The table lists the calculated distance to the site's neighbours, substitution energy and change in volume per atom of 11 arsenic-doped crystals. All values were obtained with SevenNet-0 in SevenNet 0.13.0.

| crystal | crystal structure | defect | mean distance to neighbours (Å) | substitution energy (eV) | change in volume (%) |
|---|---|---|---|---|---|
| Co2NiSi6 | P-3m1 | As-doped, cell of 36 atoms | 2.358 | 0.4 | 0.89 |
| Hf6Ni16Ge7 | Fm-3m | As-doped, cell of 29 atoms | 2.374 | 0.2 | 0.09 |
| Al4C3 | R-3m | As-doped, +1.5% biaxial strain in the (0001) plane, cell of 28 atoms | 2.376 | 0.8 | 2.72 |
| AlGaPN | P3m1 | As-doped, −1% biaxial strain in the (0001) plane, cell of 32 atoms | 2.404 | 0.4 | 0.66 |
| Mg7ZnO8 | P2/m | As-doped, cell of 32 atoms | 2.463 | 10.1 | 9.55 |
| InCuSe2 | I-42d | As-doped, cell of 32 atoms | 2.482 | 0.8 | -0.25 |
| MgZn5Te6 | Cm | As-doped, cell of 24 atoms | 2.502 | 1.0 | -1.47 |
| CaPd2Ge2 | I4/mmm | As-doped, cell of 25 atoms | 2.568 | -0.3 | 0.15 |
| CdTe | Imm2 | As-doped, +1% biaxial strain in the (110) plane, cell of 32 atoms | 2.617 | 0.9 | -0.77 |
| Ti6SiGe2 | P-62m | As-doped, cell of 54 atoms | 2.620 | -0.5 | 0.11 |
| Th2SeN2 | I4/mmm | As-doped, cell of 25 atoms | 3.812 | 2.0 | 0.17 |

The substitution energy ranges from -0.5 eV for As-doped Ti6SiGe2 to 10.1 eV for As-doped Mg7ZnO8. Ordering the crystals by distance to the site's neighbours gives no recognisable order in the substitution energy. The distance to the site's neighbours of As-doped Mg7ZnO8, 2.463 Å, is close to that of As-doped MgZn5Te6, 2.502 Å. Their substitution energies differ clearly: 10.1 eV against 1.0 eV. Only neutral defects are considered. Atoms removed or added are exchanged with the pure elements.